Results for crystals of space group R3m: volume per atom, minimum optical phonon frequency and maximum zone-centre phonon frequency without LO shift

Below are the volume per atom, minimum optical phonon frequency and maximum zone-centre phonon frequency without LO shift of 9 crystals of space group R3m. All values come from PBE calculations run in VASP.

\begin{tabular}{lrrr}
\hline
crystal & volume per atom (Å³) & min. optical phonon at Γ (cm⁻¹) & max. phonon at Γ, no LO shift (cm⁻¹) \\
\hline
Cu2HN & 10.0 & -517.81 & 2853.07 \\
Hf2Si3C5 & 12.7 & 11.41 & 841.71 \\
Hg4Te3Se & 35.3 & 16.69 & 148.29 \\
MgHgSe2 & 28.8 & 33.45 & 258.64 \\
GaSbN2 & 17.1 & 59.33 & 633.47 \\
Mg2PCl & 26.0 & 68.49 & 391.67 \\
KNO3 & 16.6 & 68.95 & 1340.76 \\
NaLiBrCl & 22.0 & 78.28 & 289.19 \\
LaCuNCl & 23.4 & 90.74 & 637.31 \\
\hline
\end{tabular}

- There is an inverse tendency: where the volume per atom is larger, the maximum zone-centre phonon frequency without LO shift is usually lower.
- One exception is Mg2PCl compared with NaLiBrCl. Its volume per atom of 26.0 Å³ exceeds the 22.0 Å³ of NaLiBrCl, while its maximum zone-centre phonon frequency without LO shift of 391.67 cm⁻¹ is higher than the 289.19 cm⁻¹ of NaLiBrCl.
- Crystals that contain nitrogen, 4 in total, average 16.8 Å³ in volume per atom, compared with 25.0 Å³ for the remaining ones.
- Hg4Te3Se shows the largest volume per atom in the table (35.3 Å³). The smallest volume per atom belongs to Cu2HN (10.0 Å³).

The table reports imaginary phonon frequencies as negative values. A structure with one or more of these is not stable in this form.